### Crystals of space group R3m: bulk modulus and elastic constant C13

The table lists bulk modulus and elastic constant C13 for 9 crystals of space group R3m, calculated with LDA in VASP 6.6.1.

```json
[
  {"crystal": "BiSb", "bulk modulus (GPa)": 46, "C13 (GPa)": 30},
  {"crystal": "GeS", "bulk modulus (GPa)": 59, "C13 (GPa)": 38},
  {"crystal": "Al5SbAs3P", "bulk modulus (GPa)": 72, "C13 (GPa)": 39},
  {"crystal": "AlCuSeS", "bulk modulus (GPa)": 78, "C13 (GPa)": 39},
  {"crystal": "MgZnSe2", "bulk modulus (GPa)": 60, "C13 (GPa)": 39},
  {"crystal": "Zn5TeSe4", "bulk modulus (GPa)": 67, "C13 (GPa)": 40},
  {"crystal": "AlBAs2", "bulk modulus (GPa)": 94, "C13 (GPa)": 46},
  {"crystal": "AlBP2", "bulk modulus (GPa)": 112, "C13 (GPa)": 55},
  {"crystal": "AlBN2", "bulk modulus (GPa)": 264, "C13 (GPa)": 105}
]
```

The highest bulk modulus in the table belongs to AlBN2 (264 GPa), the lowest to BiSb (46 GPa). Crystals with a higher elastic constant C13 tend to have a higher bulk modulus as well.

Zn5TeSe4 and AlCuSeS do not follow this tendency. Zn5TeSe4 has the higher elastic constant C13 (40 GPa against 39 GPa), but its bulk modulus is lower (67 GPa against 78 GPa). Mean bulk modulus: 157 GPa for the 3 crystals that contain boron, 64 GPa for the remaining ones. The bulk modulus decreases steadily through the series AlBN2 264 GPa, AlBP2 112 GPa, AlBAs2 94 GPa, in which one element is replaced by the next heavier member of its group.